Using PBE+U as implemented in VASP 6.6.1, we computed the formation energy and maximum atomic spin moment of 11 crystals of four elements. The table below summarizes these values. No calculation is needed for the mean atomic mass, which follows from the formula of each crystal.

<table>
<tr><th>crystal</th><th>formation energy (eV/atom)</th><th>mean atomic mass (u)</th><th>max. spin moment of an atom (μB)</th></tr>
<tr><td>KHfNiF7 (Cmcm)</td><td>-3.44</td><td>41</td><td>1.86</td></tr>
<tr><td>YNbMnO6 (P312)</td><td>-2.94</td><td>37</td><td>3.06</td></tr>
<tr><td>Ba2HfMnO6 (P4/mmm)</td><td>-3.11</td><td>60</td><td>3.56</td></tr>
<tr><td>Rb2ZnFe2O4 (C2/c)</td><td>-1.52</td><td>46</td><td>3.66</td></tr>
<tr><td>Sr5V3Mn2O15 (P-3m1)</td><td>-2.74</td><td>38</td><td>3.96</td></tr>
<tr><td>Mn4ZnCoO8 (F-43m)</td><td>-1.85</td><td>34</td><td>4.08</td></tr>
<tr><td>Sr5CrFe2O10 (Fmm2)</td><td>-2.62</td><td>42</td><td>4.14</td></tr>
<tr><td>LiFeMo2O8 (P-1)</td><td>-2.06</td><td>32</td><td>4.32</td></tr>
<tr><td>KMnAsO4 (Pna2_1)</td><td>-2.04</td><td>33</td><td>4.61</td></tr>
<tr><td>BaMnC2O6 (R-3c)</td><td>-2.35</td><td>31</td><td>4.65</td></tr>
<tr><td>LiGdPt6O8 (Pm-3)</td><td>-1.33</td><td>91</td><td>6.84</td></tr>
</table>

As a rule, though not without exceptions, a larger maximum atomic spin moment goes along with a higher formation energy in this set. The trend does not hold for BaMnC2O6 and Rb2ZnFe2O4. Although the maximum atomic spin moment of BaMnC2O6, 4.65 μB, is larger than that of Rb2ZnFe2O4, 3.66 μB, its formation energy is lower, at -2.35 eV/atom against -1.52 eV/atom. The maximum atomic spin moment ranges from 1.86 μB for KHfNiF7 up to 6.84 μB for LiGdPt6O8.